**Change in volume per atom and distance to the site's neighbours across a set of point defects in crystals that contain sulfur**

In the following table, 8 point defects in crystals that contain sulfur are compared by their change in volume per atom and distance to the site's neighbours. These values come from calculations with PBEsol in VASP 6.6.1.

| crystal | crystal structure | defect | change in volume (%) | mean distance to neighbours (Å) |
|---|---|---|---|---|
| Cd2HgS3 | I-4m2 | P-doped, cell of 30 atoms | -0.06 | 2.4813 |
| Pb8SeS7 | P2/m | 6.25% Sb | -0.58 | 2.8288 |
| Y4MgZnS8 | F-43m | 6.25% P | 0.37 | 2.3380 |
| TlNi2S2 | I4/mmm | Cl-doped, cell of 25 atoms | 3.90 | 3.0726 |
| ScS | rock salt | Br-doped, cell of 32 atoms | 1.51 | 2.7879 |
| Cd3SeS2 | Cm | 16.7% Bi | 1.22 | 2.7997 |
| SnPb3S4 | Cmmm | In-doped, cell of 32 atoms | -0.76 | 2.9207 |
| BaZrS3 | Pnma | 12.5% Bi | 1.53 | 2.6692 |

Cl-doped TlNi2S2 has the largest change in volume per atom in the table (3.90 %), while the smallest change in volume per atom belongs to In-doped SnPb3S4 (-0.76 %). For this set of crystals, the change in volume per atom does not follow the distance to the site's neighbours in any obvious way.